The density, formation energy and volume per atom of crystals of four elements

Here we compare 6 crystals of four elements by their density, formation energy and volume per atom. The values are not measured but calculated, with MACE-MPA-0+D3(BJ) in MACE. Note the difference in kind: the mean atomic mass comes from the formula, not from the calculations.

\begin{tabular}{lrrrr}
\hline
crystal & mean atomic mass (u) & density (g/cm³) & formation energy (eV/atom) & volume per atom (Å³) \\
\hline
BaSr2Ti3O9 (P-3m1) & 40.0 & 5.4 & -3.36 & 12.31 \\
Hf2TiNbO8 (I-42m) & 52.1 & 8.1 & -3.32 & 10.68 \\
ZrHf2Se5S (P3m1) & 97.2 & 6.8 & -1.42 & 23.82 \\
Ga2In2TeS3 (R3m) & 74.1 & 4.8 & -0.52 & 25.57 \\
Si2Ge3SnN8 (Pm) & 36.1 & 4.8 & -0.48 & 12.35 \\
Al6SbAsP4 (Cm) & 40.2 & 3.1 & -0.46 & 21.75 \\
\hline
\end{tabular}

By and large, the formation energy falls as the density rises in this table, so that a higher density usually means a lower formation energy. Compare Hf2TiNbO8 with BaSr2Ti3O9. The density of Hf2TiNbO8 is 8.1 g/cm³, that of BaSr2Ti3O9 5.4 g/cm³, and yet the formation energy of Hf2TiNbO8 (−3.32 eV/atom) is higher than that of BaSr2Ti3O9 (−3.36 eV/atom). Looking down the column for formation energy, we find the highest value for Al6SbAsP4 (−0.46 eV/atom) and the lowest for BaSr2Ti3O9 (−3.36 eV/atom). These calculations cannot tell us whether every crystal listed can be made in practice, and several exist only on paper.